## Calculated density of states near the Fermi level, volume per atom and formation energy of crystals of space group P6_3/mmc that contain phosphorus

For 7 crystals of space group P6_3/mmc that contain phosphorus, the density of states near the Fermi level, volume per atom and formation energy were calculated with PBE using GPAW. The results are given in the table below. Unlike the other columns, the mean atomic mass was derived from the chemical formula rather than from the calculations.

```
crystal  mean atomic mass (u)  DOS within 0.2 eV of the Fermi level (states/eV per atom)  volume per atom (Å³)  formation energy (eV/atom)
AlP                        29                                                      0.144                 19.93                      -0.357
NbP                        62                                                      0.522                 19.40                      -0.598
WP                        107                                                      0.973                 17.98                       0.271
ReP2                       83                                                      0.452                 15.91                       0.204
TiP                        39                                                      0.385                 15.54                      -1.212
Ru2P3                      59                                                      0.679                 15.41                      -0.095
Nb2BP                      57                                                      0.294                 14.15                      -0.882
```

The mean atomic mass tended to be higher where the formation energy was higher, with some exceptions. Compared with Nb2BP, AlP had a higher formation energy (-0.357 eV/atom against -0.882 eV/atom) but a lower mean atomic mass (29 u against 57 u), contrary to the trend.